# Table of band gap, surface energy and mean nearest-neighbour distance for films with (010) faces that contain sulfur

For 8 films with (010) faces that contain sulfur we calculated the band gap, surface energy and mean nearest-neighbour distance with PBEsol in GPAW, and the results are gathered in the table below.

```
crystal       crystal structure    film  band gap (eV)  surface energy (J/m²)  mean nearest-neighbour distance (Å)
PdS2(010)                  Pbca  11.2 Å           0.00                    0.7                               2.1541
Cu2GeS3(010)                 Cc   5.6 Å           0.00                    0.5                               2.2290
TaNbCS(010)                Imm2   4.7 Å           0.00                    2.7                               2.2342
Al3GaS6(010)                 Cm   5.4 Å           1.66                    0.4                               2.2359
Ta2S5(010)                 Pmmn  15.0 Å           0.00                    0.6                               2.2665
Ag2GeS3(010)             Cmc2_1   6.9 Å           1.24                    0.2                               2.2766
Ga2SeS2(010)                 Cc   6.6 Å           1.92                    0.4                               2.2949
BaSnS2(010)              P2_1/c  18.1 Å           1.68                    0.2                               2.6869
```

- Al3GaS6(010) and BaSnS2(010) have nearly the same band gap, 1.66 eV and 1.68 eV, yet their mean nearest-neighbour distance differs clearly, at 2.2359 Å and 2.6869 Å.
- On the whole, the mean nearest-neighbour distance follows the band gap: where the band gap is larger, the mean nearest-neighbour distance tends to be larger too.
- One exception to this is Al3GaS6(010), which has a larger band gap than Ta2S5(010) (1.66 eV against 0.00 eV), yet its mean nearest-neighbour distance of 2.2359 Å is smaller than the 2.2665 Å of Ta2S5(010).